Crystals of space group Im-3m that contain yttrium: lattice parameters a

The table lists the lattice parameters a of 6 crystals of space group Im-3m that contain yttrium, calculated with PBE in VASP 6.6.1. Mean atomic masses need no calculation of the kind above. They are read off the chemical formula.

```
crystal	a (Å)	mean atomic mass (u)
Ba4Y	8.73	128
Y4Be	6.66	73
Y4I	7.07	97
LiY3	6.28	68
Y3ScRu4	6.72	89
YAs4	6.42	78
```

- The lattice parameter a is largest for Ba4Y, at 8.73 Å, and smallest for LiY3, at 6.28 Å.
- Compared pair by pair, the crystal whose lattice parameter a is larger usually has the higher mean atomic mass too.
- The tendency does not hold for Y4Be and YAs4. Although Y4Be has a larger lattice parameter a (6.66 Å against 6.42 Å), its mean atomic mass of 73 u is lower than the 78 u of YAs4.